### Crystals of space group P4/nmm that contain carbon and their computed density and lattice parameter a

Using SevenNet with SevenNet-0, the density and lattice parameter a were calculated for 6 crystals of space group P4/nmm that contain carbon, and the table below presents them side by side. The mean atomic mass requires no calculation of the crystal at all, since it follows from the formula.

| crystal | density (g/cm³) | a (Å) | mean atomic mass (u) |
|---|---|---|---|
| NbAlC | 5.65 | 3.2026 | 44.0 |
| NbSiC | 6.01 | 3.2480 | 44.3 |
| ZrCoBC | 6.64 | 3.4114 | 43.2 |
| Zr2CN | 6.81 | 3.3035 | 52.1 |
| NbWC | 12.23 | 3.2003 | 96.3 |
| Ta2CN | 14.46 | 3.1106 | 97.0 |

If we order the crystals by lattice parameter a, we see that those with a larger lattice parameter a mostly have a lower mean atomic mass, though not in every case. Compare Zr2CN with NbAlC: Zr2CN has the larger lattice parameter a, 3.3035 Å against 3.2026 Å, while its mean atomic mass of 52.1 u is higher than the 44.0 u of NbAlC. Of all the crystals in the table, ZrCoBC has the largest lattice parameter a, at 3.4114 Å, whereas Ta2CN has the smallest lattice parameter a, at 3.1106 Å.